PBE+D3(BJ) calculations in VASP supply the lattice parameter b, formation energy, mean nearest-neighbour distance and density for the 9 crystals of space group Pm that contain tellurium of this table.

```
crystal         b (Å)  formation energy (eV/atom)  mean nearest-neighbour distance (Å)  density (g/cm³)
TaRe2WTe8       3.477                       −0.12                                2.723             9.88
BiSb4As3Te6Se6  4.074                       −0.15                                2.850             6.55
Hf4Te3S5        3.703                       −1.35                                2.611             7.06
WMo3Te2Se6      3.332                       −0.52                                2.562             7.93
Bi4SbAs3Te6Se6  4.122                       −0.21                                2.890             7.16
LiInBiSb7Te14   4.295                       −0.21                                2.984             6.69
TiRe2WTe8       3.446                       −0.17                                2.713             9.32
Nb2Bi2Te3Se5    3.732                       −0.36                                2.678             6.89
TaW3Te5Se3      3.400                       −0.29                                2.644             9.65
```

LiInBiSb7Te14 has the largest lattice parameter b in the table (4.295 Å). The smallest belongs to WMo3Te2Se6 (3.332 Å). As a rule, the lattice parameter b is larger where the mean nearest-neighbour distance is larger, with some exceptions.

One exception is TaRe2WTe8. It has a larger mean nearest-neighbour distance than Nb2Bi2Te3Se5, 2.723 Å against 2.678 Å, but a smaller lattice parameter b, 3.477 Å against 3.732 Å. Crystals that contain antimony, 3 in number, average 4.164 Å in lattice parameter b. The remaining ones average 3.515 Å.